Computed formation energy and maximum atomic spin moment of selected crystals of space group Amm2

Calculations with PBE in GPAW supplied the formation energy and maximum atomic spin moment shown below for 12 crystals of space group Amm2. The column of mean atomic mass is fixed by the formula of each crystal and is not a computed result.

\begin{tabular}{lrrr}
\hline
crystal & formation energy (eV/atom) & max. spin moment of an atom (μB) & mean atomic mass (u) \\
\hline
Fe2Co2NiPt & -0.03 & 2.796 & 81 \\
Mn5NiGeSn & 0.03 & 1.965 & 66 \\
FeRuP & -0.38 & 2.381 & 63 \\
Al5CoNi3Ru & -0.64 & 0.639 & 47 \\
FePdB2 & -0.10 & 1.531 & 46 \\
Hf2MnAl2Mo & -0.34 & 2.382 & 94 \\
FeNiB & -0.24 & 1.905 & 42 \\
Fe3CoNi2B6 & -0.33 & 1.047 & 34 \\
MnFeCoPd & 0.02 & 3.476 & 69 \\
FeCoP & -0.50 & 1.948 & 49 \\
Cd3CoSe4 & -0.43 & 2.245 & 89 \\
FeCu2Sn & 0.09 & 2.325 & 75 \\
\hline
\end{tabular}

At one end of the range stands MnFeCoPd, with a maximum atomic spin moment of 3.476 μB. At the other stands Al5CoNi3Ru, with 0.639 μB. Crystals with a larger maximum atomic spin moment tend to have a higher mean atomic mass as well, although the relation is not strict.

The tendency does not hold for MnFeCoPd and Cd3CoSe4. With a maximum atomic spin moment of 3.476 μB, MnFeCoPd exceeds Cd3CoSe4 (2.245 μB), while its mean atomic mass of 69 u is lower than the 89 u of Cd3CoSe4. A mean maximum atomic spin moment of 1.494 μB is found for the 3 crystals that contain boron, and one of 2.240 μB for the remainder.